Calculated defect formation energy and density of states near the Fermi level of point defects in crystals that contain germanium

Below are 11 point defects in crystals that contain germanium with their defect formation energy and density of states near the Fermi level, each calculated in VASP using r2SCAN.

\begin{tabular}{lrrrr}
\hline
crystal & crystal structure & defect & defect formation energy (eV) & DOS within 0.4 eV of the Fermi level (states/eV per atom) \\
\hline
Si4GeC3 & P-4m2 & F interstitial, cell of 33 atoms & -1.8 & 0.14 \\
GeSn & Pmma & Sn-on-Ge antisite, cell of 32 atoms & -0.2 & 0.07 \\
Sc3GeN2 & P6\_3/mmc & N interstitial, cell of 37 atoms & -0.1 & 0.21 \\
Si2GeSnC2 & P3m1 & Ge vacancy, cell of 23 atoms & 0.9 & 0.20 \\
Ge & Pm-3m & Ge interstitial, cell of 33 atoms & 1.0 & 0.40 \\
Pd5GeSn & P4/mmm & Pd vacancy (12-fold site), cell of 27 atoms & 1.1 & 0.25 \\
Ti3WSi3Ge & Pm & Ge-on-W antisite, cell of 32 atoms & 1.2 & 0.52 \\
LaPd2Ge2 & I4/mmm & Pd vacancy, cell of 24 atoms & 1.5 & 0.54 \\
LaCu2Ge2 & I4/mmm & Ge vacancy, cell of 24 atoms & 2.3 & 0.33 \\
W4Si7Ge & Amm2 & Si vacancy (site 5 of 5), cell of 23 atoms & 2.7 & 0.30 \\
PdPtGe & P-62m & Pt-on-Ge antisite (next to 3 Pd and 6 Pt), cell of 27 atoms & 3.0 & 0.45 \\
\hline
\end{tabular}

Across the table, densities of states near the Fermi level and defect formation energies mostly rise together. Compare the Ge-on-W antisite in Ti3WSi3Ge with the Si vacancy in W4Si7Ge: the density of states near the Fermi level of the Ge-on-W antisite in Ti3WSi3Ge is higher at 0.52 states/eV per atom (against 0.30 states/eV per atom), but its defect formation energy of 1.2 eV is lower than the 2.7 eV of the Si vacancy in W4Si7Ge.

The defects are neutral. Their energies refer to atoms exchanged with the pure elements.